# Calculated minimum optical phonon frequency, lattice parameter a and lattice thermal conductivity at 300 K of crystals of space group I-42d that contain arsenic

The table below holds the minimum optical phonon frequency, lattice parameter a and lattice thermal conductivity at 300 K of 10 crystals of space group I-42d that contain arsenic. All values were calculated with r2SCAN in the unnamed plane-wave code.

\begin{tabular}{lrrr}
\hline
crystal & min. optical phonon at Γ (cm⁻¹) & a (Å) & lattice thermal conductivity at 300 K (W/(m K)) \\
\hline
BeGeAs2 & 106.20 & 5.40 & 44.74 \\
GaAlAs2 & 91.07 & 5.67 & 39.27 \\
ZnGeAs2 & 74.74 & 5.67 & 19.78 \\
CdSiAs2 & 51.04 & 5.92 & 7.97 \\
CdGeAs2 & 46.66 & 5.98 & 7.48 \\
In2AsP & 59.68 & 6.01 & 39.52 \\
CdSnAs2 & 44.46 & 6.14 & 9.13 \\
CdPbAs2 & 37.68 & 6.22 & 8.62 \\
In2SbAs & 46.32 & 6.34 & 12.70 \\
In2BiAs & 33.39 & 6.44 & 5.32 \\
\hline
\end{tabular}

Crystals with a larger lattice parameter a tend to have a lower minimum optical phonon frequency. An exception is In2AsP: its lattice parameter a is larger than that of CdSiAs2 (6.01 Å against 5.92 Å), yet its minimum optical phonon frequency is higher (59.68 cm⁻¹ against 51.04 cm⁻¹).